For 10 point defects in crystals that contain tin I calculated the change in volume per atom, distance to the site's neighbours and density of states near the Fermi level with r2SCAN, using VASP, and collected the results in the table below.

| crystal | crystal structure | defect | change in volume (%) | mean distance to neighbours (Å) | DOS within 0.4 eV of the Fermi level (states/eV per atom) |
|---|---|---|---|---|---|
| SiSn | I-4m2 | 16.7% B | -6.78 | 2.14 | 0.2 |
| CuAgSn | I4/mmm | 25% Au | 3.67 | 2.88 | 0.3 |
| Si3Ge2SnC2 | Pm | 25% P | 6.77 | 2.39 | 0.1 |
| Si3Ge2Sn2C3 | P3m1 | As-doped, cell of 30 atoms | -1.01 | 2.07 | 0.2 |
| NiCu3Ag2Sn2 | Amm2 | 25% Bi | 2.88 | 2.93 | 0.4 |
| Si7Ge3Sn2 | P3m1 | Sb-doped, cell of 36 atoms | 0.03 | 2.58 | 0.2 |
| Nb2SnC | P6_3/mmc | 12.5% O | -0.03 | 2.22 | 0.5 |
| Ba5Ga5Sn | P-6m2 | Hf-doped, cell of 33 atoms | -3.40 | 3.36 | 0.4 |
| CuAg2Sn | Pmmn | 25% In | -0.55 | 2.90 | 0.3 |
| Hf2SnC | P6_3/mmc | Al-doped, cell of 32 atoms | -0.70 | 3.18 | 0.3 |

If you sort by change in volume per atom, Si3Ge2SnC2 with 25% P comes out on top with 6.77 % and SiSn with 16.7% B at the bottom with -6.78 %. Sorting by change in volume per atom doesn't put the density of states near the Fermi level values in any recognisable order for this table.